**Calculated maximum atomic spin moments of crystals of space group Pm-3m**

Table 1 gives calculated values of maximum atomic spin moments for 8 crystals of space group Pm-3m. The calculations used LDA (VWN) and were run in FLEUR. The atomic positions and cell shapes had been optimised with PBEsol in advance. Unlike the other columns, the mean atomic mass comes from the formula alone.

```
crystal,max. spin moment of an atom (μB),mean atomic mass (u)
Fe4N,2.818,47
Co3NiH4,0.999,30
Co3InN,0.737,61
Ni4N,0.586,50
CoNi3H4,0.519,30
AlFe3C,0.479,41
ZnNi3O4,0.000,38
Mn3NiN,0.000,48
```

Knowing the maximum atomic spin moment of a crystal in this table says little about its mean atomic mass. The mean maximum atomic spin moment is 0.421 μB over the 5 crystals that contain nickel. Over all other crystals it is 1.345 μB.